## Calculated density of states near the Fermi level and Fermi velocity of crystals of two elements

Listed here are the density of states near the Fermi level and Fermi velocity of 13 crystals of two elements, as obtained from LDA calculations run in FLEUR. Before these calculations, all structures were relaxed with PBEsol.

```
crystal    structure  DOS within 0.2 eV of the Fermi level (states/eV per atom)  mean Fermi velocity (×10⁵ m/s)
AlPt         WC type                                                      0.257                             9.4
SiC          WC type                                                      0.287                            10.7
VB2           P6/mmm                                                      0.394                             5.0
GeSn           I-4m2                                                      0.433                            12.6
LaS        rock salt                                                      0.556                             7.1
CoAs       NiAs type                                                      0.630                             5.0
NiBi       NiAs type                                                      0.630                             6.2
FeN      zinc blende                                                      0.659                             3.7
HfIr3     Cu3Au type                                                      0.695                             5.1
MoP        NiAs type                                                      0.828                             4.8
RhW          WC type                                                      0.838                             5.0
RuRe            R-3m                                                      0.988                             5.7
LaNi2         P6/mmm                                                      1.100                             2.2
```

Of the crystals in the table, LaNi2 has the highest density of states near the Fermi level (1.100 states/eV per atom) and AlPt the lowest (0.257 states/eV per atom). As a rule, the Fermi velocity is lower where the density of states near the Fermi level is higher, though the rule is not strict. One exception is RuRe. Its density of states near the Fermi level is higher than that of FeN (0.988 states/eV per atom against 0.659 states/eV per atom), and still its Fermi velocity, at 5.7 ×10⁵ m/s, is higher than that of FeN, at 3.7 ×10⁵ m/s.